### Density of states near the Fermi level and maximum atomic spin moment in a set of point defects in crystals that contain cobalt

To get a feel for how such data can be read, we start from a table of 13 point defects in crystals that contain cobalt. Their density of states near the Fermi level and maximum atomic spin moment were calculated with SCAN in VASP. It is important to know that the atomic positions and cell shapes came from an earlier relaxation with PBEsol.

```
crystal    crystal structure                                              defect  DOS within 0.4 eV of the Fermi level (states/eV per atom)  max. spin moment of an atom (μB)
TiCo2Sn              Heusler                          Zn-doped, cell of 32 atoms                                                       0.22                               1.3
FeCo2Ge              Heusler                 Co-on-Ge antisite, cell of 32 atoms                                                       0.27                               3.1
Al2CoAg               P4/mmm       25% Ni, −3% biaxial strain in the (001) plane                                                       0.28                               0.7
CoCu                    R-3m                                              25% Al                                                       0.39                               1.5
Al2CoNi3                P4mm          Ni vacancy (site 2 of 3), cell of 23 atoms                                                       0.54                               1.6
Fe3Co2Ni3              P-4m2                                            16.7% Zn                                                       0.58                               2.9
Co2Pd                 I4/mmm                                              20% Cu                                                       0.74                               1.9
MnCo4Ni3               P-4m2                                              25% Fe                                                       0.78                               3.4
VCoSb           half-Heusler                           W-doped, cell of 24 atoms                                                       0.79                               1.8
Co                       hcp  6.25% Ag, −1.2% biaxial strain in the (0001) plane                                                       0.79                               1.8
CoNiCu                  I4mm                        Co vacancy, cell of 26 atoms                                                       0.80                               2.0
Co2Pt              CdI2 type                                              25% Cu                                                       0.83                               1.9
TaNbCo4                F-43m                          Hf-doped, cell of 24 atoms                                                       0.92                               1.4
```

Reading down the column, we find that the density of states near the Fermi level is highest for Hf-doped TaNbCo4, at 0.92 states/eV per atom, and lowest for Zn-doped TiCo2Sn, at 0.22 states/eV per atom. For these crystals, the maximum atomic spin moment varies without any clear link to the density of states near the Fermi level. Two crystals can be alike in one property and quite different in another. MnCo4Ni3 with 25% Fe and Co with 6.25% Ag have nearly the same density of states near the Fermi level, 0.78 states/eV per atom and 0.79 states/eV per atom, but their maximum atomic spin moment differs clearly, at 3.4 μB and 1.8 μB.